**Mean nearest-neighbour distance, surface energy and band gap of films that contain silicon**

Calculated with RPBE in SIESTA 5.4.2, the mean nearest-neighbour distance, surface energy and band gap of 8 films that contain silicon are listed here.

```
crystal       crystal structure   film  mean nearest-neighbour distance (Å)  surface energy (J/m²)  band gap (eV)
Si2C(100)                  Imm2  9.7 Å                               1.9635                  1.409          0.514
ZrSiO4(110)            I4_1/amd  9.4 Å                               1.7426                  1.021          4.025
TiNiSi2(001)               Pmmn  9.7 Å                               2.3981                  1.125          0.000
WMoSi4(100)                C2/m  7.8 Å                               2.5723                  2.301          0.000
Si2Pb(11-20)               P3m1  4.2 Å                               2.5314                  0.493          0.675
NiSi(100)                  Pnma  5.1 Å                               2.3117                  2.034          0.000
SiO2(100)                rutile  4.2 Å                               1.7196                  0.855          4.464
SiGeO4(110)              I4_1md  8.6 Å                               1.7946                  0.626          2.397
```

Mean band gap: 3.629 eV for the 3 crystals that contain oxygen, 0.238 eV for the others. A larger mean nearest-neighbour distance tends to go with a smaller band gap, with some exceptions. The tendency fails for Si2Pb(11-20) and NiSi(100): mean nearest-neighbour distance 2.5314 Å against 2.3117 Å, band gap 0.675 eV against 0.000 eV. The crystal with the larger mean nearest-neighbour distance, Si2Pb(11-20), has the larger band gap.